For 19 point defects in crystals that contain cadmium, the maximum gap near the Fermi level and outward shift of the neighbours were calculated with PBEsol. The calculations were performed with VASP 6.6.1, and the results are collected in the table.

| crystal | crystal structure | defect | max. gap near the Fermi level (eV) | mean outward shift of neighbours (Å) |
|---|---|---|---|---|
| Mg4ZnCdO6 | P2/m | Mg vacancy (site 2 of 2), cell of 23 atoms | 2.30 | 0.2 |
| CdTe | zinc blende | Te-on-Cd antisite, cell of 32 atoms | 0.55 | 0.2 |
| Al2CdSe4 | spinel | Cd-on-Se antisite, cell of 28 atoms | 1.22 | 0.2 |
| CdSe | zinc blende | Se vacancy, cell of 31 atoms | 1.41 | -0.5 |
| CdZnS2 | P-4m2 | Cd-on-Zn antisite, cell of 32 atoms | 1.36 | 0.2 |
| Cs2CdPbF6 | Fm-3m | Cs vacancy, cell of 39 atoms | 3.59 | 0.2 |
| MgZnCd2O4 | R3m | Mg-on-Cd antisite (site 2 of 2), cell of 32 atoms | 0.41 | -0.2 |
| ZnCdSeS | P3m1 | Cd vacancy, cell of 35 atoms | 1.25 | -0.2 |
| Cd3SeS2 | P3m1 | Cd-on-Se antisite, cell of 24 atoms | 1.26 | 0.1 |
| Mg3CdTeS3 | P3m1 | Te vacancy, cell of 31 atoms | 0.72 | -0.1 |
| MgZn2CdO4 | R3m | O vacancy (next to 1 Cd and 3 Mg), cell of 31 atoms | 1.04 | 0.0 |
| Zn3Cd2S5 | R3m | S vacancy (site 1 of 5), cell of 29 atoms | 1.61 | -0.3 |
| Cd5SeS4 | R3m | Se-on-S antisite (site 2 of 4), cell of 30 atoms | 0.67 | 0.1 |
| MgZn4Cd3O8 | P3m1 | O vacancy (next to 3 Cd and 1 Zn), cell of 31 atoms | 0.67 | -0.3 |
| Ga2CdSnO6 | P-3m1 | Ga vacancy, cell of 29 atoms | 0.43 | 0.2 |
| ZnCdGe2O6 | R3 | Ge vacancy (site 2 of 2), cell of 39 atoms | 1.55 | 0.3 |
| MgZnCd3Te5 | R3m | Te vacancy (next to 3 Cd and 1 Mg), cell of 29 atoms | 0.97 | -0.3 |
| Cd4SiGeO8 | P2/m | Si-on-Cd antisite (site 1 of 2), cell of 28 atoms | 0.59 | -0.2 |
| ZnCdO2 | R3m | O vacancy (next to 3 Cd and 1 Zn), cell of 27 atoms | 1.26 | -0.2 |

Of the crystals listed, the Cs vacancy in Cs2CdPbF6 has the largest maximum gap near the Fermi level (3.59 eV) and the Mg-on-Cd antisite in MgZnCd2O4 the smallest maximum gap near the Fermi level (0.41 eV). For the crystals in the table, the maximum gap near the Fermi level gives no clear indication of the outward shift of the neighbours.